The table below lists the electron affinity and surface energy of 10 films that contain oxygen. I calculated all values with LDA in SIESTA 5.4.2.

```
crystal         crystal structure    film  electron affinity (eV)  surface energy (J/m²)
SnO2(100)                  rutile   7.1 Å                   6.696                  1.515
ZnSiO3(100)                  C2/m  11.8 Å                   5.054                  2.136
MgO(110)                rock salt   4.5 Å                   3.092                  2.846
BaHfO2(11-20)                 R3m   5.5 Å                   1.754                  0.471
MgGeO3(001)                  Pnma   9.9 Å                   5.170                  1.685
TiO2(100)                  rutile   6.9 Å                   5.814                  1.270
SnSiO4(010)                  Cmmm   9.7 Å                   6.076                  1.633
In2CO(11-20)                P-6m2   7.7 Å                   4.835                  0.969
MgZn3O4(11-20)               P3m1   4.8 Å                   3.662                  1.606
HfTiO4(100)                 I-4m2   9.7 Å                   4.267                  1.125
```

There is no clear tendency linking the electron affinities and the surface energies of these crystals. I find the largest electron affinity for SnO2(100), 6.696 eV, and the smallest for BaHfO2(11-20), 1.754 eV.